Calculations with revPBE in ABINIT 10.8.3 were carried out for 11 crystals that contain gallium, and the resulting band gaps are tabulated below. The calculations were based on structures previously relaxed with PBEsol. The mean atomic mass is not a calculated result but follows from the formula.

| crystal | mean atomic mass (u) | band gap (eV) |
|---|---|---|
| ZnGa4CdO8 (F-43m) | 42 | 2.25 |
| ZnGa2O4 (spinel) | 38 | 2.78 |
| Al2GaInN4 (P3m1) | 37 | 1.39 |
| ZnGaTlO4 (R3m) | 58 | 0.52 |
| GaInN2 (Cm) | 53 | 0.49 |
| Ga4Sb3As (P-43m) | 90 | 0.00 |
| Ga2SbAs (P-4m2) | 84 | 0.00 |
| Al2GaN3 (P3m1) | 28 | 3.09 |
| MgAlGaO4 (Imma) | 26 | 4.09 |
| Ga2CdO4 (spinel) | 45 | 1.96 |
| Ga3In3Sb2As4 (P3m1) | 91 | 0.00 |

The 3 crystals that contain antimony have a mean band gap of 0.00 eV, the others one of 2.07 eV. Crystals with a larger band gap tend to have a lower mean atomic mass. ZnGa4CdO8 does not follow this tendency. Compared with Al2GaInN4, it has the larger band gap (2.25 eV against 1.39 eV), but the higher mean atomic mass (42 u against 37 u).